# Computed formation energy, effective electron mass and minimum direct gap for crystals of space group P2

We calculated the formation energy, effective electron mass and minimum direct gap of 7 crystals of space group P2 with PBE, using VASP 6.6.1, and collect the results here.

| crystal | formation energy (eV/atom) | electron mass (mₑ) | minimum direct gap (eV) |
|---|---|---|---|
| SiGe2PbO8 | −1.57 | 0.169 | 0.844 |
| SiGeSnO6 | −1.87 | 0.488 | 2.759 |
| SiGeO4 | −2.19 | 0.522 | 4.177 |
| SiSnCO6 | −1.60 | 0.712 | 2.637 |
| ZrHf2GeO8 | −3.00 | 1.043 | 3.674 |
| MgZnMo2O8 | −2.06 | 1.398 | 2.365 |
| MgCdW2O8 | −2.14 | 2.407 | 3.136 |

The minimum direct gap spans from 0.844 eV for SiGe2PbO8 to 4.177 eV for SiGeO4. As a rule, the minimum direct gap is smaller where the formation energy is higher, with some exceptions.

One exception is SiGeSnO6, with a formation energy of −1.87 eV/atom and a minimum direct gap of 2.759 eV, compared with MgZnMo2O8, with a formation energy of −2.06 eV/atom and a minimum direct gap of 2.365 eV. Its formation energy is higher, but its minimum direct gap is larger. The formation energy of SiGe2PbO8 (−1.57 eV/atom) is close to that of SiSnCO6 (−1.60 eV/atom), yet their minimum direct gap differs clearly, at 0.844 eV and 2.637 eV.